For 11 crystals that contain selenium, the mean nearest-neighbour distance and formation energy were calculated with PET-OMat-S+D3(BJ), using UPET. The results are gathered in the table below.

| crystal | structure | mean nearest-neighbour distance (Å) | formation energy (eV/atom) |
|---|---|---|---|
| Cu2GePbSe4 | I-4 | 2.48 | -0.15 |
| Zn3HgSeS3 | P3m1 | 2.37 | -0.62 |
| BiSb3Te3Se3 | R3m | 2.95 | -0.21 |
| MgZn3Se2S2 | Fmm2 | 2.38 | -0.90 |
| Sb2TeSe2 | R-3m | 2.88 | -0.20 |
| ZnInCuSe3 | Cm | 2.44 | -0.46 |
| Ga4TeSeS2 | P3m1 | 2.44 | -0.53 |
| Zn5TeSeS3 | Imm2 | 2.40 | -0.70 |
| Bi2Sb4Te8Se | Cm | 3.00 | -0.17 |
| Cd5PbTeSeS4 | Cm | 2.59 | -0.53 |
| W2SeS3 | Pm | 2.42 | -0.85 |

The mean nearest-neighbour distance of Bi2Sb4Te8Se, 3.00 Å, is the largest in the table, while that of Zn3HgSeS3, 2.37 Å, is the smallest. Crystals with a larger mean nearest-neighbour distance tend to have a higher formation energy as well. BiSb3Te3Se3 and Cu2GePbSe4 are one example that goes against this tendency. BiSb3Te3Se3 has the larger mean nearest-neighbour distance (2.95 Å against 2.48 Å), but its formation energy is lower: -0.21 eV/atom against -0.15 eV/atom. A similar mean nearest-neighbour distance does not mean a similar formation energy. ZnInCuSe3 (2.44 Å) and W2SeS3 (2.42 Å) show this, with formation energies of -0.46 eV/atom and -0.85 eV/atom. Whether all of these crystals can be made is a question that calculations of this kind leave open, and some of them exist only on paper.